Table of gap between filled and empty levels and maximum atomic spin moment for point defects in crystals that contain sulfur

This table gives the gap between filled and empty levels and maximum atomic spin moment of 9 point defects in crystals that contain sulfur. The values are results of calculations with r2SCAN+D3(BJ)-ATM in the unnamed plane-wave code. A prior relaxation with r2SCAN provided the crystal structures.

```
crystal     crystal structure                                      defect  gap between filled and empty levels (eV)  max. spin moment of an atom (μB)
Mg4TeS3                    Pm                  Br-doped, cell of 32 atoms                                     0.588                             0.065
Al2S3                      Cc  Al vacancy (site 2 of 2), cell of 29 atoms                                     0.000                             0.215
Na4SeSO8                 F222                   N-doped, cell of 28 atoms                                     1.658                             0.557
In5AgSe4S4              P-42m                   N-doped, cell of 28 atoms                                     0.374                             0.711
TiSnS4                   Imma            H interstitial, cell of 37 atoms                                     0.000                             0.675
Mg2Cd3Se4S               Imm2                  As-doped, cell of 30 atoms                                     0.478                             0.419
BeCd3S4                 P-43m                  Bi-doped, cell of 32 atoms                                     0.000                             0.198
ZnCd6Se3S4                R3m                  Sb-doped, cell of 42 atoms                                     0.000                             0.303
Zn2CdS3                 I-4m2                  As-doped, cell of 30 atoms                                     0.533                             0.253
```

The table gives no sign of a clear link between the maximum atomic spin moment and the gap between filled and empty levels.